## Films with (11-20) faces: calculated electron affinity and minimum direct gap

For 20 films with (11-20) faces we collect here the electron affinity and minimum direct gap, obtained from calculations with HSE06@PBE in GPAW. Before these calculations, all structures were relaxed with PBE.

| crystal | crystal structure | film | electron affinity (eV) | minimum direct gap (eV) |
|---|---|---|---|---|
| CsMgCl3(11-20) | P6_3/mmc | 7.5 Å | 1.779 | 6.0 |
| LiNbO3(11-20) | R3c | 10.4 Å | 2.801 | 5.0 |
| LaYO3(11-20) | P3m1 | 7.6 Å | 1.101 | 4.5 |
| MgO(11-20) | P6_3/mmc | 7.0 Å | 2.089 | 4.5 |
| LuYO3(11-20) | P3m1 | 7.2 Å | 1.511 | 4.5 |
| CsRbI2(11-20) | R-3m | 13.5 Å | 1.577 | 4.3 |
| ZnBeO2(11-20) | P3m1 | 7.4 Å | 3.234 | 4.2 |
| BaHgO2(11-20) | R-3m | 6.3 Å | 1.710 | 3.7 |
| SnPbO2(11-20) | R3m | 3.8 Å | 2.251 | 3.0 |
| Mg2ZnCdO4(11-20) | P3m1 | 6.7 Å | 3.958 | 3.0 |
| Cd2SeS(11-20) | R3m | 4.3 Å | 3.693 | 2.8 |
| AlGa2As3(11-20) | P3m1 | 4.1 Å | 3.368 | 2.4 |
| GaInAsP(11-20) | P3m1 | 6.2 Å | 4.120 | 2.0 |
| InAlN2(11-20) | P3m1 | 10.0 Å | 4.083 | 2.0 |
| Si5Ge(11-20) | P3m1 | 7.8 Å, H-capped | 3.236 | 1.9 |
| Si5Sn(11-20) | P3m1 | 8.0 Å, H-capped | 3.271 | 1.8 |
| Li2IrReO6(11-20) | R-3 | 5.1 Å | 4.247 | 1.7 |
| SnPb2SeS2(11-20) | P3m1 | 8.5 Å | 3.239 | 1.7 |
| GeSnSe2(11-20) | R3m | 8.2 Å | 3.778 | 1.4 |
| InAlSb2(11-20) | R3m | 11.4 Å | 3.855 | 1.2 |

There is a general tendency for the electron affinity to be smaller where the minimum direct gap is larger. One exception is Mg2ZnCdO4(11-20): its minimum direct gap of 3.0 eV is larger than that of SnPb2SeS2(11-20) (1.7 eV), but its electron affinity, 3.958 eV, is larger than the 3.239 eV of SnPb2SeS2(11-20). In this set, no crystal exceeds CsMgCl3(11-20) in minimum direct gap (6.0 eV), and none falls below InAlSb2(11-20) (1.2 eV). A useful split is between the 3 crystals that contain magnesium and the others. The mean minimum direct gap is 4.5 eV for the former and 2.8 eV for the latter.